For 11 crystals that contain nitrogen I calculated the band gaps with PBEsol, running the calculations in GPAW 26.7.0. The table lists the results. All structures come from an earlier relaxation with PBE, and I used them as they were. Note on the mean atomic mass: it is derived from the formula, not from the calculations. I should point out that these calculations say nothing about whether every crystal listed can actually be made. Some are known only on paper.

| crystal | mean atomic mass (u) | band gap (eV) |
|---|---|---|
| ScAlGaN3 (I4mm) | 31 | 0.8 |
| Sc2Al2GaInN6 (Amm2) | 34 | 0.7 |
| Ge3N4 (I-43d) | 39 | 1.6 |
| GaInN2 (P3m1) | 53 | 0.2 |
| TaWMoN3 (P3m1) | 84 | 0.0 |
| La2TaNbN4 (P-6m2) | 76 | 0.0 |
| AlN (P6_3/mmc) | 20 | 3.3 |
| Ta2Nb3N5 (P-6m2) | 71 | 0.0 |
| Zr3CN2 (I4/mmm) | 52 | 0.0 |
| GaInN2 (P4/nmm) | 53 | 0.4 |
| CrMoN2 (P-3m1) | 44 | 0.0 |

Averaged over the 3 crystals that contain aluminium, the band gap is 1.6 eV. For the rest it is 0.3 eV. Most crystals with a larger band gap come out with a lower mean atomic mass. Against this tendency, the mean atomic mass of GaInN2 (P3m1) (53 u) is higher than that of CrMoN2 (44 u), although GaInN2 (P3m1) has a larger band gap (0.2 eV against 0.0 eV).